# Elastic constant C11 and elastic constant C33 in a set of crystals of space group P3m1

We calculated the elastic constant C11 and elastic constant C33 of 16 crystals of space group P3m1 with PET-OMAD-S, using UPET. The table shows the results.

| crystal | C11 (GPa) | C33 (GPa) |
|---|---|---|
| B3AsPN | 290.41 | 466.72 |
| TaMoN | 396.90 | 450.87 |
| Li2Ga2SnAs | 50.57 | 58.79 |
| Mg2Zn3Hg3S8 | 84.83 | 109.79 |
| AlGa3P2N2 | 169.36 | 250.57 |
| Be5CdTe3S3 | 101.31 | 147.20 |
| HfTiWC3 | 505.26 | 461.98 |
| GaAgTeSe | 80.64 | 103.97 |
| Cu4Ag2AuSn | 147.41 | 169.11 |
| WMoCO | 265.00 | 486.46 |
| Cu3Au3Sn5Bi | 110.20 | 144.19 |
| SiGePbC | 141.18 | 165.37 |
| Ta2NbMoC2 | 417.17 | 404.18 |
| CdHgSeS | 73.27 | 85.28 |
| MgZn2CdTe4 | 63.87 | 81.23 |
| ZrHfWC3 | 488.32 | 450.95 |

The elastic constant C33 of WMoCO, 486.46 GPa, is the highest value in the table, and that of Li2Ga2SnAs, 58.79 GPa, is the lowest. Crystals with a higher elastic constant C11 mostly have a higher elastic constant C33 as well. The tendency does not hold for Ta2NbMoC2 and WMoCO. Although the elastic constant C11 of Ta2NbMoC2 is higher (417.17 GPa against 265.00 GPa), its elastic constant C33 is lower (404.18 GPa against 486.46 GPa).